**Crystals that contain hafnium: volume per atom and density**

For each of 18 crystals that contain hafnium the table gives volume per atom and density from LDA calculations run in SIESTA.

| crystal | volume per atom (Å³) | density (g/cm³) |
|---|---|---|
| HfH2 (fluorite) | 8.3 | 11.995 |
| Hf2SiGeO8 (I-4) | 9.7 | 8.359 |
| Zr3Hf2O10 (R-3m) | 10.5 | 8.309 |
| HfIrRu2O8 (C2/m) | 10.7 | 9.073 |
| Zr2HfMoN4 (Pmm2) | 11.0 | 9.636 |
| ZrHfN2 (P-6m2) | 11.4 | 10.883 |
| ZrHfN2 (C2/m) | 11.4 | 10.838 |
| HfZn4SiO8 (I-4) | 11.9 | 5.959 |
| HfVO4 (I-4m2) | 11.9 | 6.817 |
| ZrHf7C8 (C2/m) | 12.0 | 12.382 |
| HfWO5 (Pm) | 13.1 | 7.990 |
| BaHf2PbO6 (Pmm2) | 13.8 | 9.567 |
| HfWSeS3 (P3m1) | 19.2 | 7.732 |
| Hf2Ta (P3m1) | 19.3 | 15.455 |
| HfSnS4 (C2/m) | 21.1 | 5.581 |
| HfAg4Se2S2 (P-42_1m) | 22.7 | 6.751 |
| ZrHfTe2Se2 (C2/m) | 25.6 | 7.377 |
| SrHfBi6 (P4/mmm) | 28.9 | 10.930 |

No pattern connecting volume per atom and density emerges from this table. The density follows from two quantities: mean atomic mass (u) over volume per atom (Å³), times 1.6605 for g/cm³. The highest density belongs to Hf2Ta, at 15.455 g/cm³, and the lowest density to HfSnS4, at 5.581 g/cm³. LDA tends to underestimate volumes slightly. The densities are therefore slightly above measured ones.